# Band gaps for crystals that contain tin

Calculated values of band gaps for 6 crystals that contain tin follow. Method: PBEsol. Program: FLEUR. The crystal structures were relaxed beforehand with rVV10. The column of mean atomic mass comes from the chemical formula alone.

| crystal | mean atomic mass (u) | band gap (eV) |
|---|---|---|
| SnBiSbTe4 (R3m) | 137 | 0.2 |
| Ge2SnPbSe4 (Pm) | 98 | 0.5 |
| GeSnSe2 (Pmn2_1) | 87 | 0.5 |
| ScGeSnSbSe5 (P3m1) | 84 | 0.5 |
| TiSnPb2O6 (P4mm) | 68 | 1.1 |
| Ca2TiSnO6 (P4mm) | 34 | 2.0 |

Where the mean atomic mass is higher, the band gap is usually smaller. Ca2TiSnO6 has the largest band gap in the table (2.0 eV), and SnBiSbTe4 has the smallest band gap (0.2 eV).

As usual for PBEsol, the calculated band gaps are likely smaller than measured ones.